The table below covers 17 films that contain tellurium and gives the band gap, ionisation energy and electron affinity of each. PW91 calculations in VASP 6.6.1 supply every value. The calculations start from structures already relaxed with PBEsol.

| crystal | crystal structure | film | band gap (eV) | ionisation energy (eV) | electron affinity (eV) |
|---|---|---|---|---|---|
| Sc2GeTe2Se2(010) | Imm2 | 8.5 Å | 0.560 | 4.756 | 4.20 |
| SnPb4TeSe4(11-20) | R3m | 4.3 Å | 1.281 | 4.649 | 3.37 |
| CdHgTeS(11-20) | P3m1 | 4.4 Å | 1.972 | 5.550 | 3.58 |
| Ge2SnTe2Se(010) | Cm | 8.3 Å | 0.618 | 4.688 | 4.07 |
| SnPbTeS(11-20) | R3m | 8.6 Å | 0.847 | 4.526 | 3.68 |
| ZnCdTe2(110) | I-42d | 11.1 Å | 1.521 | 5.228 | 3.71 |
| Hg3Te2Se(11-20) | P3m1 | 9.0 Å | 0.594 | 5.021 | 4.43 |
| AgInTe2(11-20) | R3m | 4.6 Å | 1.602 | 5.451 | 3.85 |
| Pb3TeSeS(11-20) | P3m1 | 6.5 Å | 0.548 | 4.548 | 4.00 |
| SrTe(110) | rock salt | 4.7 Å | 2.291 | 4.661 | 2.37 |
| MgZnTe2(11-20) | R3m | 6.6 Å | 1.865 | 5.459 | 3.59 |
| Ge2Sb2Te5(010) | Cm | 12.0 Å | 0.420 | 4.541 | 4.12 |
| Lu2Tl5Bi3Te10(11-20) | – | 11 Å, Lu at the surface | 0.462 | 4.474 | 4.01 |
| Sn2TeS(11-20) | R-3m | 8.5 Å | 0.664 | 4.521 | 3.86 |
| ZnTe(110) | zinc blende | 10.7 Å | 1.772 | 5.169 | 3.40 |
| HgZnTe2(11-20) | R3m | 8.9 Å | 1.129 | 5.093 | 3.96 |
| Zn2HgTe2Se(11-20) | P3m1 | 8.6 Å | 1.293 | 5.232 | 3.94 |

At 2.291 eV, the band gap of SrTe(110) is the largest in the table. Ge2Sb2Te5(010) sits at the other end with 0.420 eV. Crystals with a larger electron affinity mostly have a smaller band gap. The tendency does not hold for Hg3Te2Se(11-20) and Lu2Tl5Bi3Te10(11-20). Although Hg3Te2Se(11-20) has a larger electron affinity (4.43 eV, against 4.01 eV for Lu2Tl5Bi3Te10(11-20)), its band gap of 0.594 eV is larger than the 0.462 eV of Lu2Tl5Bi3Te10(11-20). The electron affinity of AgInTe2(11-20) (3.85 eV) is larger than that of SnPb4TeSe4(11-20) (3.37 eV), and still the band gap of AgInTe2(11-20), 1.602 eV, is larger than the 1.281 eV of SnPb4TeSe4(11-20). This pair also runs against the tendency.